Computed effective electron masses for crystals that contain oxygen

I calculated the effective electron masses of 15 crystals that contain oxygen with LDA, running GPAW 26.7.0, and set out the values in the table below. The geometries come from an earlier relaxation with PBE. The mean atomic mass is derived from the formula of each crystal and not from the calculations.

```
crystal               structure  mean atomic mass (u)  electron mass (mₑ)
TaNbAl2O8                    Cm                    38                1.49
Nb2O5                      Pbam                    38                0.98
TaSbO5                     I4mm                    55                0.91
WSnO5                      I4mm                    55                0.91
Li4NbBi2SbO12              Imm2                    43                0.62
HfTeO5                     Pnma                    55                0.56
BaCaHf2O6                  P4mm                    63                0.55
KCuO                     P4/mmm                    40                0.54
SrHfO3         cubic perovskite                    63                0.47
AlGaO3                      R3c                    29                0.32
AlInO3                      R3c                    38                0.28
Ga2O3                      C2/m                    37                0.21
AlGaIn2O6                    R3                    42                0.20
AlInO3                   I4/mcm                    38                0.20
ZnSnO3                      R32                    46                0.17
```

No crystal in the table exceeds TaNbAl2O8 in effective electron mass (1.49 mₑ), and none falls below ZnSnO3 (0.17 mₑ). I have looked for a pattern linking effective electron mass and mean atomic mass in these data and found none that is clear. I find BaCaHf2O6 and KCuO almost equal in effective electron mass (0.55 mₑ and 0.54 mₑ), yet far apart in mean atomic mass (63 u and 40 u). The mean effective electron mass is 1.03 mₑ for the 3 crystals that contain niobium and 0.44 mₑ for all the others.